### Density of states near the Fermi level and work function for films with (001) faces

The table below lists the density of states near the Fermi level and work function of 14 films with (001) faces, calculated with PBE in GPAW.

```
crystal          crystal structure                     film  DOS within 0.2 eV of the Fermi level (states/eV per atom)  work function (eV)
Mg2CuAgAs2(001)              P-4m2                   19.9 Å                                                      0.080                 3.5
GaHg(001)                    P2_13                   11.4 Å                                                      0.312                 4.1
VC(001)                  rock salt                   10.4 Å                                                      0.587                 4.2
InTe(001)                rock salt                    9.4 Å                                                      0.430                 4.5
NiCu6(001)                    C2/m                    7.6 Å                                                      0.456                 4.5
RuO2(001)                   rutile                    6.2 Å                                                      0.612                 4.5
Ni2Ge(001)                    Pnma                    7.3 Å                                                      0.612                 4.6
Ni2AgAu2(001)                    –   7 Å, Ni at the surface                                                      1.284                 4.6
V3Ni2Pt4(001)                    –  13 Å, Ni at the surface                                                      1.190                 4.7
Cu2Ru(001)                  I4/mmm                   11.6 Å                                                      0.959                 4.7
KNiS2(001)                    C2/c                    5.1 Å                                                      1.442                 4.8
Au2Mo3(001)                      –   8 Å, Au at the surface                                                      0.961                 5.0
NiB(001)                      Cmcm                    6.0 Å                                                      0.345                 5.2
Ir(001)                        fcc                    7.7 Å                                                      1.533                 5.6
```

Crystals with a higher density of states near the Fermi level mostly have a larger work function as well. Compared with NiB(001), Ni2AgAu2(001) has the higher density of states near the Fermi level (1.284 states/eV per atom against 0.345 states/eV per atom), but its work function, 4.6 eV, is smaller than the 5.2 eV of NiB(001).